### Calculated density and volume per atom for crystals that contain gold

In this exercise we look at 6 crystals that contain gold. Their density and volume per atom were calculated with PBE, using VASP 6.6.1, and are listed in the table. One column is not a calculated result: the mean atomic mass, which is fixed by the formula.

| crystal | mean atomic mass (u) | density (g/cm³) | volume per atom (Å³) |
|---|---|---|---|
| Au3Pt3Mo2 (P4mm) | 171 | 17.23 | 16.5 |
| In3Ag2Au9Pd (P3m1) | 163 | 12.94 | 20.9 |
| LaAuSn (P6_3mc) | 152 | 9.49 | 26.5 |
| ZnAu (CsCl type) | 131 | 13.45 | 16.2 |
| In2Ag8AuSb (Amm2) | 118 | 10.01 | 19.5 |
| ScAuGe (P4/nmm) | 105 | 7.85 | 22.2 |

A larger volume per atom mostly goes with a lower density in this table. Compare Au3Pt3Mo2 with ZnAu. The volume per atom of Au3Pt3Mo2 is larger (16.5 Å³ against 16.2 Å³), while its density is higher (17.23 g/cm³ against 13.45 g/cm³). In this pair the denser crystal is Au3Pt3Mo2, despite its larger volume per atom. Its atoms are heavier on average (171 u against 131 u for ZnAu), and because density is mean atomic mass divided by volume per atom, that explains the result. Although Au3Pt3Mo2 and ZnAu match closely in volume per atom, at 16.5 Å³ and 16.2 Å³, their density is clearly different, 17.23 g/cm³ against 13.45 g/cm³.